The elastic constant C11 and volume per atom of crystals of space group R-3m

I ran SevenNet-l3i5 calculations in SevenNet for 9 crystals of space group R-3m, and the table collects the resulting elastic constant C11 and volume per atom.

```
crystal     C11 (GPa)  volume per atom (Å³)
Mg2Ga3InO8        249                11.406
Cu2H3BrO3          85                11.438
Mn2ZnNi4Si        239                11.701
GaAgO2            206                12.553
CuRu3             407                13.829
Y4MgScFe2          32                23.520
GaInSb2            64                26.808
Rb2Pb3Bi           34                38.193
Cs3K2AgSb2         22                43.565
```

The elastic constant C11 and the volume per atom largely move against each other: the higher the one, the smaller the other, as a rule. The rule does not hold for CuRu3 compared with Cu2H3BrO3. Its elastic constant C11 is higher (407 GPa versus 85 GPa), but its volume per atom is larger (13.829 Å³ versus 11.438 Å³). CuRu3 has the highest elastic constant C11 here (407 GPa), while Cs3K2AgSb2 sits at the other end with 22 GPa.